**Maximum atomic spin moment and maximum gap near the Fermi level of point defects in crystals that contain aluminium**

Listed below are the maximum atomic spin moment and maximum gap near the Fermi level of 14 point defects in crystals that contain aluminium, as calculated with PBE in GPAW. The structures used here come from an earlier relaxation with PBEsol.

| crystal | crystal structure | defect | max. spin moment of an atom (μB) | max. gap near the Fermi level (eV) |
|---|---|---|---|---|
| Al4As3P | P-43m | Al-on-P antisite, cell of 64 atoms | 0.183 | 0.5 |
| GaAlP2 | P3m1 | Al-on-P antisite (site 4 of 6), cell of 36 atoms | 0.006 | 0.6 |
| Al5As3P2 | Cm | As vacancy (site 1 of 3), cell of 29 atoms | 0.052 | 0.6 |
| GaAl3N4 | Pm-3m | N interstitial, cell of 33 atoms | 0.119 | 1.3 |
| Ga3AlN4 | Pm | Pb-doped, cell of 32 atoms | 0.128 | 1.4 |
| YAl3N4 | Cm | 12.5% C | 0.218 | 1.9 |
| AlGa2N3 | I-4m2 | Ga vacancy, cell of 29 atoms | 0.233 | 2.0 |
| YAl2N3 | Cmc2_1 | 25% Zn | 0.094 | 2.1 |
| LaYAl2O6 | R32 | Pb-doped, cell of 40 atoms | 0.242 | 2.1 |
| AlGa2InO6 | R3 | Ti-doped, cell of 40 atoms | 0.635 | 3.0 |
| AlTlF4 | P4/mmm | 3.12% O | 0.355 | 3.4 |
| RbKAlAgF6 | F-43m | Ag vacancy, cell of 39 atoms | 0.239 | 3.9 |
| YAlO3 | Imma | Zr-doped, cell of 40 atoms | 0.543 | 3.9 |
| Al3GaO6 | R3 | Ti-doped, cell of 40 atoms | 0.779 | 4.2 |

- The maximum atomic spin moment is largest for Ti-doped Al3GaO6 (0.779 μB) and smallest for the Al-on-P antisite in GaAlP2 (0.006 μB).
- In most cases, the crystal with the larger maximum gap near the Fermi level also has the larger maximum atomic spin moment.
- YAl2N3 with 25% Zn and the Al-on-P antisite in Al4As3P go against this tendency. With a maximum gap near the Fermi level of 2.1 eV, YAl2N3 with 25% Zn is above the Al-on-P antisite in Al4As3P (0.5 eV), while the maximum atomic spin moment of YAl2N3 with 25% Zn, 0.094 μB, is smaller than that of the Al-on-P antisite in Al4As3P, 0.183 μB.